**Table of density of states near the Fermi level and defect formation energy for point defects in crystals that contain vanadium**

For 19 point defects in crystals that contain vanadium, the density of states near the Fermi level and defect formation energy were calculated with PBE+D3(BJ) using GPAW. The values are given below.

| crystal | crystal structure | defect | DOS within 0.4 eV of the Fermi level (states/eV per atom) | defect formation energy (eV) |
|---|---|---|---|---|
| VMoS4 | P-6m2 | S vacancy (next to 3 Mo), cell of 23 atoms | 0.36 | 3.30 |
| VSe2 | CdI2 type | Se vacancy, cell of 23 atoms | 0.66 | 1.26 |
| VS2 | P6_3/mmc | S vacancy, cell of 23 atoms | 0.48 | 2.05 |
| TaVSe4 | P-6m2 | V vacancy, cell of 23 atoms | 0.68 | 3.86 |
| VWSe4 | P-6m2 | W vacancy, cell of 23 atoms | 0.57 | 4.80 |
| NbVS4 | P-6m2 | Nb vacancy, cell of 23 atoms | 0.56 | 5.78 |
| NbVW2S8 | P3m1 | S vacancy (site 1 of 8), cell of 35 atoms | 0.33 | 3.63 |
| VMoTeS3 | P3m1 | S-on-Mo antisite, cell of 24 atoms | 0.45 | 3.95 |
| VW2MoS8 | Pmm2 | S-on-W antisite (site 1 of 2), cell of 24 atoms | 0.39 | 5.69 |
| VWS4 | Amm2 | V-on-W antisite, −3% biaxial strain in the (10-10) plane, cell of 24 atoms | 0.42 | -0.04 |
| NbVSe4 | P-6m2 | V vacancy, cell of 23 atoms | 0.70 | 3.82 |
| TiVI6 | P-31m | C interstitial, cell of 25 atoms | 0.55 | 3.12 |
| VBiP2Br2 | Pm | Bi-on-V antisite, cell of 24 atoms | 0.37 | 0.81 |
| VCrS4 | P-6m2 | S vacancy (next to 3 V), cell of 23 atoms | 0.29 | 2.02 |
| VWMo2S8 | Pmm2 | S-on-Mo antisite (site 2 of 2), cell of 24 atoms | 0.24 | 4.79 |
| VMoSe3S | P3m1 | V-on-Mo antisite, cell of 24 atoms | 0.46 | 0.20 |
| VMoSe2S2 | P3m1 | V vacancy, cell of 23 atoms | 0.29 | 4.26 |
| VWMo2Se8 | P-6m2 | Mo vacancy, cell of 35 atoms | 0.44 | 5.49 |
| VMoSeS3 | P3m1 | V vacancy, cell of 23 atoms | 0.37 | 5.39 |

Of all entries, the V vacancy in NbVSe4 has the highest density of states near the Fermi level, at 0.70 states/eV per atom, while the S-on-Mo antisite in VWMo2S8 has the lowest density of states near the Fermi level, at 0.24 states/eV per atom. When density of states near the Fermi level is compared with defect formation energy, no clear pattern is found for these crystals.

Only neutral defects are considered. Their energies are for atoms exchanged with the pure elements.